Here are calculated values for 7 crystals of space group R-3m that contain aluminium, covering Fermi velocity and density of states near the Fermi level, obtained with PBE using Elk. The geometries used here come from an earlier relaxation with PBEsol. Unlike the other columns, the mean atomic mass is simply worked out from the formula.

```json
[
  {"crystal": "AlPt", "mean atomic mass (u)": 111, "mean Fermi velocity (×10⁵ m/s)": 9.89, "DOS within 0.2 eV of the Fermi level (states/eV per atom)": 0.263},
  {"crystal": "AlIn", "mean atomic mass (u)": 71, "mean Fermi velocity (×10⁵ m/s)": 13.52, "DOS within 0.2 eV of the Fermi level (states/eV per atom)": 0.445},
  {"crystal": "AlRh", "mean atomic mass (u)": 65, "mean Fermi velocity (×10⁵ m/s)": 5.29, "DOS within 0.2 eV of the Fermi level (states/eV per atom)": 0.697},
  {"crystal": "AlMo", "mean atomic mass (u)": 61, "mean Fermi velocity (×10⁵ m/s)": 5.84, "DOS within 0.2 eV of the Fermi level (states/eV per atom)": 0.641},
  {"crystal": "AlCo", "mean atomic mass (u)": 43, "mean Fermi velocity (×10⁵ m/s)": 3.50, "DOS within 0.2 eV of the Fermi level (states/eV per atom)": 0.881},
  {"crystal": "AlNi", "mean atomic mass (u)": 43, "mean Fermi velocity (×10⁵ m/s)": 6.42, "DOS within 0.2 eV of the Fermi level (states/eV per atom)": 0.391},
  {"crystal": "TiAl", "mean atomic mass (u)": 37, "mean Fermi velocity (×10⁵ m/s)": 2.95, "DOS within 0.2 eV of the Fermi level (states/eV per atom)": 1.085}
]
```

There is a general tendency for the density of states near the Fermi level to be lower where the Fermi velocity is higher, with some exceptions. This does not hold for AlIn and AlPt: the Fermi velocity of AlIn is higher (13.52 ×10⁵ m/s compared with 9.89 ×10⁵ m/s), but its density of states near the Fermi level is higher, 0.445 states/eV per atom against 0.263 states/eV per atom. The Fermi velocity is highest for AlIn, at 13.52 ×10⁵ m/s, and lowest for TiAl, at 2.95 ×10⁵ m/s.